# Films with (10-10) faces and their calculated surface energy and work function

The table below lists the surface energy and work function of 10 films with (10-10) faces, all calculated with PBEsol in GPAW with local orbitals.

```
crystal            crystal structure    film  surface energy (J/m²)  work function (eV)
Ta2GaC(10-10)               P6_3/mmc  13.4 Å                  3.194               4.288
TaN(10-10)                 NiAs type   7.5 Å                  2.733               4.442
CoSn(10-10)                   P6/mmm   6.0 Å                  1.886               4.162
Ga2InTl3C3(10-10)              P-62m  21.4 Å                  1.078               3.770
PdBi(10-10)                NiAs type  11.1 Å                  0.898               4.306
MnBi(10-10)                NiAs type   3.7 Å                  0.812               4.144
Cd(10-10)                        hcp   7.6 Å                  0.736               4.246
PtTe2(10-10)               CdI2 type   7.0 Å                  0.652               4.900
Sn3Te2Se(10-10)                P-3m1   3.8 Å                  0.620               4.134
In3Sb2As(10-10)                P-3m1  10.6 Å                  0.611               4.282
```

Knowing the surface energy of a crystal in this table tells us little about its work function. The work function is largest for PtTe2(10-10), at 4.900 eV, and smallest for Ga2InTl3C3(10-10), at 3.770 eV.